Calculated with r2SCAN in VASP 6.6.1: density and volume per atom of 15 crystals that contain cadmium. Mean atomic masses come from the formulas, not from the calculations.

```
crystal          structure  mean atomic mass (u)  density (g/cm³)  volume per atom (Å³)
Cd2Ru               P6/mmm                   109             10.3                 17.58
BaCd4Pt2          P4_2/mnm                   140             10.1                 22.90
Cd3Pd           Cu3Au type                   111              9.9                 18.67
Cd2O              P4_2/nmc                    80              7.4                 17.92
TiCd                P4/nmm                    80              7.1                 18.86
In2CdO4             spinel                    58              6.9                 14.00
CdO2             CdI2 type                    48              6.7                 12.00
ZnCd3Ni              Pm-3m                    92              6.5                 23.67
CdBr             rock salt                    96              5.5                 29.00
CdSe           zinc blende                    96              5.5                 28.97
CdSe              wurtzite                    96              5.5                 28.98
ZnCdSe2              P-4m2                    84              5.4                 25.68
CdS            zinc blende                    72              4.7                 25.49
KCdI3     cubic perovskite                   106              4.2                 41.85
Na2GaCd           P6_3/mmc                    57              3.8                 24.82
```

41.85 Å³ for KCdI3 is the largest volume per atom listed. The smallest is 12.00 Å³, for CdO2. As a rule, where the density is higher, the volume per atom is smaller. The tendency does not always hold. For BaCd4Pt2, the density is higher than for CdO2 (10.1 g/cm³ against 6.7 g/cm³), and still its volume per atom is larger (22.90 Å³ against 12.00 Å³). BaCd4Pt2 is denser than CdO2 even though its volume per atom is larger. The reason is mass: its atoms average 140 u against 48 u for CdO2. Density is mean atomic mass over volume per atom, so this accounts for the difference. Split the table into the 3 crystals that contain oxygen and the rest. The mean volume per atom is 14.64 Å³ in the first group and 25.54 Å³ in the second.